Formation energy, effective electron mass and minimum direct gap of crystals that contain magnesium

The table lists the formation energy, effective electron mass and minimum direct gap of 18 crystals that contain magnesium, as calculated with PBEsol in VASP. The mean atomic mass column follows directly from the formula, not from the calculations.

| crystal | structure | formation energy (eV/atom) | electron mass (mₑ) | mean atomic mass (u) | minimum direct gap (eV) |
|---|---|---|---|---|---|
| NaLiMg2F6 | Amm2 | -3.236 | 0.57 | 19 | 6.9 |
| MgSiO3 | C2/c | -2.913 | 0.43 | 20 | 4.7 |
| KMgHBr2 | Pmmm | -1.240 | 0.37 | 45 | 4.3 |
| MgAl2Se2S2 | I4_1md | -1.080 | 0.37 | 43 | 1.7 |
| MgZr2PbO6 | P4/mmm | -2.563 | 0.34 | 51 | 2.0 |
| Mg4TeO7 | F-43m | -2.098 | 0.29 | 28 | 0.7 |
| Ca2MgSe3 | Cc | -1.538 | 0.27 | 57 | 2.9 |
| MgCdGe2O6 | Pmn2_1 | -1.812 | 0.27 | 38 | 1.9 |
| MgZn4O5 | C2/m | -1.672 | 0.21 | 37 | 1.6 |
| MgGa2Se2S2 | C2 | -0.837 | 0.21 | 55 | 2.2 |
| MgBeCd2S4 | P3m1 | -0.837 | 0.21 | 48 | 1.7 |
| MgZn3O4 | Cc | -1.798 | 0.20 | 36 | 1.3 |
| Mg2AsCl | P3m1 | -1.023 | 0.19 | 40 | 1.2 |
| Mg3Zn5SeS7 | P3m1 | -1.005 | 0.19 | 44 | 1.7 |
| Mg3Hg2S5 | I-4m2 | -0.912 | 0.18 | 63 | 1.0 |
| MgZn3Se2S2 | Cmm2 | -0.863 | 0.15 | 55 | 1.7 |
| Mg2Hg3S5 | Imm2 | -0.663 | 0.11 | 81 | 0.7 |
| Mg3ZnCd4Te8 | I-4m2 | -0.539 | 0.10 | 101 | 1.2 |

- A tendency is seen for the minimum direct gap to be larger in crystals whose effective electron mass is larger.
- An exception is Mg4TeO7: its effective electron mass is larger than that of MgZn3Se2S2 (0.29 mₑ against 0.15 mₑ), yet its minimum direct gap is smaller (0.7 eV against 1.7 eV).
- In addition, MgAl2Se2S2 deviates from the tendency when compared with MgGa2Se2S2. Its effective electron mass is larger (0.37 mₑ compared with 0.21 mₑ), whereas its minimum direct gap is smaller than that of MgGa2Se2S2 (1.7 eV compared with 2.2 eV).